The following data cover 13 films with (100) faces. For each, the table gives the band gap, ionisation energy and electron affinity, calculated with vdW-DF-C09 in SIESTA. All structures were first relaxed with PBE. Only then were the listed properties calculated, with a different method.

```
crystal         crystal structure             film  band gap (eV)  ionisation energy (eV)  electron affinity (eV)
Al3AsP2(100)                I-4m2            5.9 Å           0.33                     5.4                     5.1
AlFeF5(100)                  Immm            3.6 Å           0.32                     5.4                     5.0
Sc3Al2N5(100)                C2/m           13.9 Å           0.91                     4.5                     3.6
Cs2S3(100)                 Cmc2_1           15.7 Å           1.43                     3.8                     2.4
TiWO5(100)                 Pmn2_1            9.5 Å           1.08                     6.4                     5.3
ScInO3(100)                  C2/m           11.6 Å           1.89                     6.1                     4.2
ZrHfO4(100)                 I-4m2            8.0 Å           3.79                     6.7                     2.9
Ge3Sn2(100)                  C2/m  6.2 Å, H-capped           1.15                     4.8                     3.6
CdSn2O3(100)                 C2/m           13.7 Å           1.24                     4.2                     2.9
BaSrHf2O6(100)              I-42m            8.8 Å           3.51                     5.6                     2.1
Sr2ZrTiO6(100)               I4/m            5.7 Å           3.54                     5.2                     1.7
Si2GeC(100)                Pmn2_1           12.4 Å           0.23                     4.9                     4.7
BaFe2P2O8(100)                P-1            8.1 Å           0.31                     4.6                     4.3
```

The largest band gap in the table belongs to ZrHfO4(100) (3.79 eV). The smallest band gap belongs to Si2GeC(100) (0.23 eV). Broadly, the electron affinity moves against the band gap: a larger band gap mostly goes with a smaller electron affinity. TiWO5(100) and BaFe2P2O8(100) show an exception. The band gap is larger for TiWO5(100) (1.08 eV, against 0.31 eV for BaFe2P2O8(100)), yet the electron affinity of TiWO5(100) is larger: 5.3 eV against 4.3 eV.